## Results for crystals that contain iodine: band gaps

Using PySCF and LDA, we obtained the band gaps of 6 crystals that contain iodine, listed in the table that follows. Before the calculations reported here, each structure was relaxed with PBE+D3(BJ). The mean atomic mass is not produced by the calculations but is fixed by the formula. Compared with measurements, band gaps from LDA are usually on the small side.

| crystal | structure | mean atomic mass (u) | band gap (eV) |
|---|---|---|---|
| ZrTiI2N2 | Pmm2 | 70 | 0.3 |
| NbPI | P-6m2 | 84 | 0.0 |
| CuI | zinc blende | 95 | 1.1 |
| LuNbP2I2 | Pm | 97 | 1.0 |
| ZnCd2I6 | P-3m1 | 117 | 1.6 |
| ZrHfI8 | P2 | 128 | 1.7 |

The band gap ranges from 0.0 eV for NbPI to 1.7 eV for ZrHfI8. As a rule, though not a strict one, the band gap increases along with the mean atomic mass. One exception is given by NbPI and ZrTiI2N2: the mean atomic mass is higher for NbPI (84 u) than for ZrTiI2N2 (70 u), while the band gap is smaller for NbPI (0.0 eV) than for ZrTiI2N2 (0.3 eV).